### Computed mean nearest-neighbour distance, density and density of states near the Fermi level for crystals of three elements

We calculated the mean nearest-neighbour distance, density and density of states near the Fermi level of 10 crystals of three elements with PBE in CP2K. The table collects the results. Mean atomic masses are taken from the formulas, not from the calculations.

```
crystal   structure  mean atomic mass (u)  mean nearest-neighbour distance (Å)  density (g/cm³)  DOS within 0.2 eV of the Fermi level (states/eV per atom)
Ga4Bi3As       Amm2                   123                               2.6580              6.5                                                        0.1
LuCu2Si2     I4/mmm                    72                               2.4814              7.7                                                        0.2
RuWO5          Amm2                    52                               1.8864              6.6                                                        0.2
Ag5AuSn2       Pmm2                   122                               2.9739             10.3                                                        0.3
VMoN2      P6_3/mmc                    44                               2.1184              7.7                                                        0.3
LiCd2Pt     Heusler                   107                               2.8439             10.0                                                        0.3
TiCrN2        P-6m2                    32                               1.9638              5.1                                                        0.5
Ti2NiSi6       Immm                    36                               2.4772              3.9                                                        0.6
LiY2Si2      P4/mbm                    48                               2.7015              3.7                                                        0.6
Zn2RhRu     Heusler                    84                               2.6265             10.0                                                        1.3
```

The mean nearest-neighbour distance is largest for Ag5AuSn2 (2.9739 Å) and smallest for RuWO5 (1.8864 Å). As a tendency, a higher mean atomic mass is found together with a larger mean nearest-neighbour distance. Compared with RuWO5, Ti2NiSi6 has the larger mean nearest-neighbour distance (2.4772 Å against 1.8864 Å), yet its mean atomic mass is lower, at 36 u against 52 u.